We report here the elastic constant C33 and lattice parameter a of 11 crystals of space group I-42d, each calculated with PBE in VASP 6.6.1.

```
crystal  C33 (GPa)  a (Å)
CdCl2        10.40   6.04
SiSnC2      272.64   4.74
LiInS2       55.45   5.74
SnSe2        21.16   6.29
CoCl2        16.15   5.81
ZnBeS2      117.72   5.19
MgSnN2      166.39   4.87
ZnGeAs2      92.74   5.75
MgZnO2      154.02   4.60
HfSe2        17.92   6.27
ZnCdTe2      53.31   6.41
```

A larger lattice parameter a mostly goes together with a lower elastic constant C33. One departure from this trend involves ZnCdTe2 and CdCl2: although the lattice parameter a of ZnCdTe2 is larger (6.41 Å versus 6.04 Å), its elastic constant C33, 53.31 GPa, is higher than that of CdCl2, 10.40 GPa. Nor does the tendency hold for SnSe2 and CoCl2. Here the lattice parameter a of SnSe2, 6.29 Å, is larger than the 5.81 Å of CoCl2, but the corresponding elastic constant C33 values are 21.16 GPa and 16.15 GPa, so the elastic constant C33 of SnSe2 is higher.